## Table of work function and maximum atomic spin moment for films that contain oxygen

The table lists work function and maximum atomic spin moment for 12 films that contain oxygen. All values were calculated with r2SCAN in the unnamed code. PBEsol was used for an earlier relaxation of the crystal structures.

| crystal | crystal structure | film | work function (eV) | max. spin moment of an atom (μB) |
|---|---|---|---|---|
| Ce2Eu3O5(110) | – | 9 Å, Ce at the surface | 2.470 | 6.67 |
| Sr2VO4(001) | – | 13 Å, Sr at the surface | 2.023 | 0.77 |
| TiVO4(100) | P-42_1m | 6.8 Å | 5.514 | 1.24 |
| VMnO4(100) | Cmmm | 12.6 Å | 6.586 | 2.67 |
| EuO(110) | – | 9 Å, Eu at the surface | 2.485 | 6.67 |
| SrVPbO4(001) | – | 13 Å, Pb at the surface | 3.002 | 0.79 |
| Nb2VWO8(010) | Cmm2 | 6.8 Å | 4.958 | 1.50 |
| VO2(100) | P4_2/mnm | 9.1 Å | 5.956 | 1.11 |
| Ti3SeO5(110) | – | 10 Å, Se at the surface | 5.650 | 0.27 |
| La2Co2Se2O3(100) | I4/mmm | 4.0 Å | 4.577 | 2.17 |
| HfVO4(001) | P2_1 | 5.0 Å | 3.194 | 0.84 |
| Ti3SO5(110) | – | 10 Å, S at the surface | 6.041 | 0.22 |

Of the crystals in the table, 3 contain titanium. Their mean maximum atomic spin moment is 0.58 μB. For the rest the mean is 2.58 μB. In this table, the maximum atomic spin moment and the work function show no clear relation.